Listed below are 9 crystals of space group Pmm2 with their volume per atom, Fermi velocity, formation energy and density, all calculated with PBE using ABINIT 10.8.3.

```
crystal  volume per atom (Å³)  mean Fermi velocity (×10⁵ m/s)  formation energy (eV/atom)  density (g/cm³)
PtIrRuW                14.851                            3.28                      -0.189            18.79
Ag2AuRu                16.788                            3.55                       0.345            12.70
IrMo3                  15.475                            3.56                       0.049            12.88
TaPtIrW                15.791                            4.06                      -0.418            19.77
NbPtIrW                15.764                            4.32                      -0.409            17.49
GaInAsN                19.473                            4.79                       0.033             5.83
PtIrWMo                15.226                            5.23                      -0.321            18.19
GaSbAsN                20.116                            5.27                       0.251             5.79
AlGaSbN                18.948                            7.31                      -0.133             5.09
```

TaPtIrW has the highest density in the set, 19.77 g/cm³, while AlGaSbN has the lowest density, 5.09 g/cm³. In general, the volume per atom is smaller where the density is higher. TaPtIrW and IrMo3 are one exception to this tendency: TaPtIrW has the higher density (19.77 g/cm³ against 12.88 g/cm³), yet its volume per atom is larger (15.791 Å³ against 15.475 Å³). One might expect IrMo3 to be denser, because its volume per atom is smaller. The atoms of TaPtIrW are heavier on average, however. Their mean atomic mass is 188 u, while that of IrMo3 is 120 u. With density given by mass over volume per atom, this makes TaPtIrW the denser of the two. For the 3 crystals that contain gallium, the mean density is 5.57 g/cm³, against 16.64 g/cm³ for the rest. PBE usually overestimates volumes slightly. As a result, it slightly underestimates densities.